### Calculated effective electron mass and minimum optical phonon frequency for crystals that contain hafnium

Below are effective electron mass and minimum optical phonon frequency for 17 crystals that contain hafnium. Every value comes from PBE calculations done in CP2K.

| crystal | structure | electron mass (mₑ) | min. optical phonon at Γ (cm⁻¹) |
|---|---|---|---|
| HfZnP2 | R3m | 0.9 | -48.81 |
| HfGeO4 | P-42_1m | 0.4 | 92.32 |
| ZrHfGe2O8 | I-4m2 | 0.5 | 109.78 |
| HfSnPb2O6 | P4/mmm | 0.3 | -115.60 |
| HfO2 | rutile | 0.8 | 91.68 |
| SrHfS3 | cubic perovskite | 0.2 | -61.25 |
| HfTiS4 | I4_1/amd | 0.8 | -38.14 |
| Sr2HfSnO6 | Fm-3m | 0.3 | -146.89 |
| Hf2SiGeO8 | C2 | 0.7 | -64.46 |
| ZrHf3Se8 | P-42m | 0.4 | -28.72 |
| HfTiGe2O8 | Immm | 0.4 | 80.32 |
| Hf2As2S | P-3m1 | 0.3 | 40.31 |
| HfTiSe4 | I4_1/amd | 0.7 | -30.57 |
| HfSi2SnO8 | Pmmm | 0.3 | -234.57 |
| HfSi4C5 | I-4m2 | 0.3 | 102.79 |
| SrHfS3 | P3m1 | 0.9 | 81.52 |
| KLaZrHfO6 | I-4 | 2.1 | -94.06 |

Of all entries, ZrHfGe2O8 comes out with the highest minimum optical phonon frequency (109.78 cm⁻¹) and HfSi2SnO8 with the lowest minimum optical phonon frequency (-234.57 cm⁻¹). No clear relation between minimum optical phonon frequency and effective electron mass shows up in this table. Negative entries in the phonon table stand for imaginary frequencies, so the structure is not stable in this form.